### Debye temperature and shear modulus, computed for crystals that contain silver

Calculations with PET-OMAD-S in UPET gave the Debye temperature and shear modulus of 8 crystals that contain silver shown in the table. Mean atomic mass is derived from the formula, not from the calculations.

| crystal | structure | elastic Debye temperature (K) | mean atomic mass (u) | shear modulus (GPa) |
|---|---|---|---|---|
| Al3Ag | P-6m2 | 301 | 47 | 24.85 |
| Ta2Al5Ag | P4/mmm | 401 | 76 | 73.04 |
| Ca2AgPd2 | Immm | 240 | 80 | 24.82 |
| AgBr | zinc blende | 97 | 94 | 4.20 |
| Ag3As | P6_3/mmc | 150 | 100 | 12.43 |
| ZnCuAgSnTe4 | Ama2 | 166 | 108 | 14.32 |
| InAg4Au2Sn | P3m1 | 144 | 132 | 15.07 |
| Hf4InAg | C2/m | 187 | 156 | 29.36 |

Crystals with a higher Debye temperature tend to have a higher shear modulus. The tendency does not hold for Al3Ag compared with Hf4InAg. Although Al3Ag has the higher Debye temperature (301 K, against 187 K for Hf4InAg), its shear modulus of 24.85 GPa is lower than the 29.36 GPa of Hf4InAg. Among the crystals listed, Debye temperature is highest for Ta2Al5Ag and lowest for AgBr, with 401 K and 97 K respectively.